A table of maximum shift of a host atom and maximum gap near the Fermi level for point defects in crystals that contain sulfur

The maximum shift of a host atom and maximum gap near the Fermi level of 14 point defects in crystals that contain sulfur fill the table below. None of these numbers is measured. Tblite computes them all with GFN1-xTB.

```
crystal     crystal structure                                                                 defect  max. shift of a host atom (Å)  max. gap near the Fermi level (eV)
W2SeS3                   P3m1                                           Se vacancy, cell of 23 atoms                          0.098                                 0.3
W4Se5S3                    Cm                              S vacancy (site 1 of 3), cell of 23 atoms                          0.117                                 0.3
WMoSeS3                  P3m1                              S vacancy (site 2 of 6), cell of 35 atoms                          0.137                                 0.7
W3MoS8                  P-6m2                       Mo-on-W antisite (site 1 of 2), cell of 48 atoms                          0.025                                 0.9
W2MoSe2S4                P3m1                             Se vacancy (site 1 of 2), cell of 35 atoms                          0.102                                 0.3
Mo2SeS3                  P3m1                                      Se interstitial, cell of 25 atoms                          0.911                                 0.4
WS2                  P6_3/mmc  S vacancy, +2.4% biaxial strain in the (0001) plane, cell of 23 atoms                          0.072                                 0.2
W4Se7S                   P3m1                             Se vacancy (site 4 of 7), cell of 35 atoms                          0.176                                 0.6
ZrSeS                    Imma                                           Se vacancy, cell of 23 atoms                          0.139                                 0.3
W2Mo2Se5S3                 Pm                             Se vacancy (site 2 of 5), cell of 23 atoms                          0.174                                 0.5
W2Se3S                 Pmn2_1                                       S interstitial, cell of 25 atoms                          1.526                                 0.6
W3MoSe6S2                P3m1                       Mo-on-W antisite (site 3 of 3), cell of 36 atoms                          0.031                                 0.7
W2Mo2SeS7                  Pm              W-on-Mo antisite (next to 5 S and 1 Se), cell of 24 atoms                          0.034                                 1.3
W4SeS7                      –                       S vacancy (site 2 of 3), sheet, cell of 35 atoms                          0.157                                 1.4
```

Between the S vacancy in WS2, at 0.2 eV, and the S vacancy in W4SeS7, at 1.4 eV, lie the maximum gaps near the Fermi level of all the other crystals. In these crystals, the maximum gap near the Fermi level does not follow the maximum shift of a host atom in any clear way.